Calculated mean nearest-neighbour distance, maximum atomic spin moment, degree of spin polarisation near the Fermi level and density of crystals of space group I4mm

Calculated mean nearest-neighbour distance, maximum atomic spin moment, degree of spin polarisation near the Fermi level and density are tabulated for 10 crystals of space group I4mm. Calculations were done with PBE in VASP 6.6.1.

```
crystal    mean nearest-neighbour distance (Å)  max. spin moment of an atom (μB)  degree of spin polarisation (%)  density (g/cm³)
LaSmCuO4                                  2.19                               4.9                               88            7.122
Fe2Co2Au3                                 2.62                               2.8                               68           13.538
LaNdCuO4                                  2.19                               2.7                               90            6.997
Fe2Co2Ni3                                 2.49                               2.6                               63            8.668
ZrNbCrN3                                  2.09                               2.5                                3            7.090
HfNbCrN3                                  2.09                               2.4                                7            9.441
MnFe2Ni2                                  2.44                               2.3                                5            8.726
KLaCrO4                                   2.10                               1.9                              100            5.238
CoNiPt                                    2.53                               1.9                               67           13.670
NaYVO4                                    1.99                               0.8                               88            4.566
```

At 2.62 Å, the mean nearest-neighbour distance of Fe2Co2Au3 is the largest in the table. The smallest is that of NaYVO4, at 1.99 Å. A tendency is seen: as the density rises, the mean nearest-neighbour distance mostly rises with it. Compare HfNbCrN3 (density 9.441 g/cm³, mean nearest-neighbour distance 2.09 Å) with LaSmCuO4 (density 7.122 g/cm³, mean nearest-neighbour distance 2.19 Å). HfNbCrN3 has the higher density, yet the smaller mean nearest-neighbour distance.